# Crystals of two elements: c-axis product of resistivity and mean free path and Drude plasma energy

For this exercise I calculated the c-axis product of resistivity and mean free path and Drude plasma energy of 15 crystals of two elements with rev-vdW-DF2, running VASP 6.6.1, and collected the results in the table below. The mean atomic mass column is taken from the formula, not from the calculations.

| crystal | mean atomic mass (u) | c-axis product of resistivity and mean free path (×10⁻¹⁶ Ω m²) | Drude plasma energy (eV) |
|---|---|---|---|
| PtRu2 (CdI2 type) | 132 | 8.170 | 7.963 |
| HfTe2 (CdI2 type) | 145 | 96.483 | 2.389 |
| VS2 (R-3m) | 38 | 35.739 | 3.630 |
| IrRu2 (CdI2 type) | 131 | 5.971 | 9.136 |
| CoTe2 (CdI2 type) | 105 | 27.066 | 4.570 |
| PdS2 (CdI2 type) | 57 | 22.445 | 3.416 |
| NiTe2 (CdI2 type) | 105 | 12.597 | 5.230 |
| TaP (WC type) | 106 | 40.642 | 2.071 |
| NbS2 (R-3m) | 52 | 60.719 | 4.279 |
| TaAs (WC type) | 128 | 47.323 | 1.805 |
| FeSe (NiAs type) | 67 | 6.960 | 4.728 |
| RhTe2 (CdI2 type) | 119 | 19.169 | 5.328 |
| MnS2 (R-3m) | 40 | 155.359 | 2.108 |
| TaS2 (R-3m) | 82 | 110.043 | 4.625 |
| IrTe2 (CdI2 type) | 149 | 19.611 | 4.990 |

The highest Drude plasma energy in the table belongs to IrRu2 (9.136 eV), the lowest to TaAs (1.805 eV). In most cases, the crystals whose c-axis product of resistivity and mean free path is larger are those whose Drude plasma energy is lower. There are exceptions, such as TaS2 and PdS2: TaS2 has the larger c-axis product of resistivity and mean free path (110.043 ×10⁻¹⁶ Ω m² against 22.445 ×10⁻¹⁶ Ω m²), yet its Drude plasma energy is higher (4.625 eV against 3.416 eV). If I take only the 3 crystals that contain tantalum, the mean Drude plasma energy is 2.834 eV. Without them it is 4.814 eV.